## Maximum gap near the Fermi level and distance to the site's neighbours calculated for point defects in crystals that contain silicon

We consider 10 point defects in crystals that contain silicon. Their maximum gap near the Fermi level and distance to the site's neighbours were calculated at the PBE level with VASP and are listed in the table.

| crystal | crystal structure | defect | max. gap near the Fermi level (eV) | mean distance to neighbours (Å) |
|---|---|---|---|---|
| SiO2 | C2 | 12.5% N | 4.1 | 1.696 |
| Si3N4 | I-43d | B-doped, cell of 28 atoms | 3.7 | 1.614 |
| SiGeO4 | P-42_1m | Al-doped, cell of 24 atoms | 2.7 | 1.893 |
| TiSiO4 | C2 | 4.17% N, +0.5% biaxial strain in the (110) plane | 2.6 | 1.796 |
| ZrSi5C6 | R3 | 16.7% N | 1.1 | 2.041 |
| HfSi5C6 | Pm | N-doped, cell of 24 atoms | 1.0 | 1.963 |
| ZnSiN2 | P3m1 | Al-doped, cell of 36 atoms | 0.8 | 1.889 |
| HfNiSi | I-4m2 | Al-doped, −0.75% biaxial strain in the (001) plane, cell of 24 atoms | 0.6 | 2.532 |
| Si11Sn | Cm | As-doped, cell of 36 atoms | 0.4 | 2.533 |
| TiSiC2 | P6_3mc | 25% Sb | 0.4 | 2.160 |

In general, the maximum gap near the Fermi level is smaller where the distance to the site's neighbours is larger, with some exceptions. An example that departs from the trend is ZrSi5C6 with 16.7% N. Its distance to the site's neighbours of 2.041 Å lies above the 1.889 Å of Al-doped ZnSiN2, yet its maximum gap near the Fermi level is larger: 1.1 eV against 0.8 eV. Taking only the 3 crystals that contain oxygen, the mean distance to the site's neighbours comes to 1.795 Å. Over all other entries it is 2.105 Å. The largest distance to the site's neighbours in the table belongs to As-doped Si11Sn (2.533 Å), and the smallest to B-doped Si3N4 (1.614 Å). With almost equal distances to the site's neighbours (1.893 Å for Al-doped SiGeO4, 1.889 Å for Al-doped ZnSiN2), the two crystals still differ distinctly in maximum gap near the Fermi level: 2.7 eV against 0.8 eV.